Computed values of formation energy and lattice parameter a for crystals of space group P-3

The table below lists the formation energy and lattice parameter a of 11 crystals of space group P-3, as I calculated them with PBEsol in VASP 6.6.1. The column with the mean atomic mass is taken from the formula, not from the calculations. I cannot tell from these calculations whether every crystal listed here can be made. Some are known only on paper.

| crystal | formation energy (eV/atom) | a (Å) | mean atomic mass (u) |
|---|---|---|---|
| Ba3Si6N2O12 | -2.80 | 7.508 | 34.80 |
| Mg4Ta2O9 | -2.74 | 5.181 | 40.21 |
| BaLi2MgP2O8 | -2.73 | 5.042 | 26.10 |
| SrAl2Ge2O8 | -2.53 | 5.315 | 31.91 |
| BaIn2Si2O8 | -2.42 | 5.493 | 42.39 |
| K2TeO3 | -1.56 | 6.283 | 42.30 |
| Na2TeO3 | -1.51 | 5.772 | 36.93 |
| K2HfSb2S6 | -0.99 | 6.753 | 62.96 |
| K2TiSb2S6 | -0.91 | 6.620 | 51.09 |
| Ta4CN | -0.86 | 5.316 | 124.97 |
| K2SnAs2S6 | -0.63 | 6.667 | 49.01 |

In this table the highest formation energy belongs to K2SnAs2S6, with -0.63 eV/atom, and the lowest formation energy to Ba3Si6N2O12, with -2.80 eV/atom. The formation energy tends to grow with the mean atomic mass, with some exceptions.

I note Ba3Si6N2O12 and BaLi2MgP2O8 as one departure from the rule. The mean atomic mass of Ba3Si6N2O12 (34.80 u) is higher than that of BaLi2MgP2O8 (26.10 u), and still its formation energy, -2.80 eV/atom, is lower than -2.73 eV/atom. The tendency likewise fails for Mg4Ta2O9 and SrAl2Ge2O8. With 40.21 u, Mg4Ta2O9 has the higher mean atomic mass of the two (SrAl2Ge2O8: 31.91 u), and still its formation energy of -2.74 eV/atom is lower than the -2.53 eV/atom of SrAl2Ge2O8. Averaged over the 7 crystals that contain oxygen, the formation energy is -2.33 eV/atom. For the rest it is -0.85 eV/atom.